Films that contain oxygen: electron affinity and band gap

Listed below are 9 films that contain oxygen. Their electron affinity and band gap were calculated in SIESTA 5.4.2 with LDA. Prior structure relaxation: PBEsol.

| crystal | crystal structure | film | electron affinity (eV) | band gap (eV) |
|---|---|---|---|---|
| Mg5ZnO6(010) | Cmmm | 12.7 Å | 1.905 | 2.72 |
| ScInO3(0001) | R-3 | 4.8 Å | 3.411 | 2.28 |
| TaAlO4(100) | C2/m | 17.4 Å | 4.192 | 3.61 |
| Si7S2O12(0001) | – | 13 Å, S at the surface | 4.286 | 2.84 |
| MgGeO3(11-20) | R-3 | 7.4 Å | 4.715 | 2.52 |
| NbAlO4(010) | Pnc2 | 6.9 Å | 5.009 | 2.72 |
| AlGaHgO4(11-20) | R3m | 4.7 Å | 5.152 | 1.76 |
| In2Si2O7(110) | C2/m | 5.2 Å | 5.633 | 1.89 |
| HfSnO4(010) | Cmmm | 10.2 Å | 6.079 | 1.11 |

HfSnO4(010) tops the table in electron affinity with 6.079 eV, and Mg5ZnO6(010) comes last with 1.905 eV. On the whole, the larger the band gap, the smaller the electron affinity. Against the trend, NbAlO4(010) has a larger band gap than ScInO3(0001), 2.72 eV against 2.28 eV, while its electron affinity of 5.009 eV is larger than the 3.411 eV of ScInO3(0001).